The table below holds the maximum shift of a host atom and maximum gap near the Fermi level for 11 point defects in crystals that contain phosphorus. All values are computed with r2SCAN in VASP 6.6.1.

| crystal | crystal structure | defect | max. shift of a host atom (Å) | max. gap near the Fermi level (eV) |
|---|---|---|---|---|
| B3P2N | Imm2 | O interstitial, cell of 31 atoms | 0.554 | 0.895 |
| B6P | R-3m | B interstitial, cell of 29 atoms | 0.326 | 0.718 |
| AlP | wurtzite | F interstitial, cell of 37 atoms | 0.257 | 2.288 |
| In2AsP | P-4m2 | P vacancy, cell of 31 atoms | 0.246 | 0.743 |
| BP | wurtzite | P-on-B antisite, cell of 36 atoms | 0.220 | 0.925 |
| AlGaInSb2P | C222_1 | Sb-on-P antisite, cell of 24 atoms | 0.212 | 0.577 |
| BaCd2P2 | P-3m1 | Cd vacancy, cell of 29 atoms | 0.196 | 0.999 |
| Al2AsP | R3m | Al vacancy (next to 1 As and 3 P), cell of 27 atoms | 0.185 | 1.271 |
| Al3As2P | I-4m2 | Al-on-As antisite, cell of 30 atoms | 0.143 | 0.468 |
| Al3GaAs2P2 | Pm | P-on-Al antisite (site 3 of 3), cell of 32 atoms | 0.117 | 0.718 |
| Al3AsP2 | Imm2 | Li interstitial, cell of 31 atoms | 0.071 | 1.740 |

Knowing the maximum gap near the Fermi level of a crystal in this table tells little about its maximum shift of a host atom.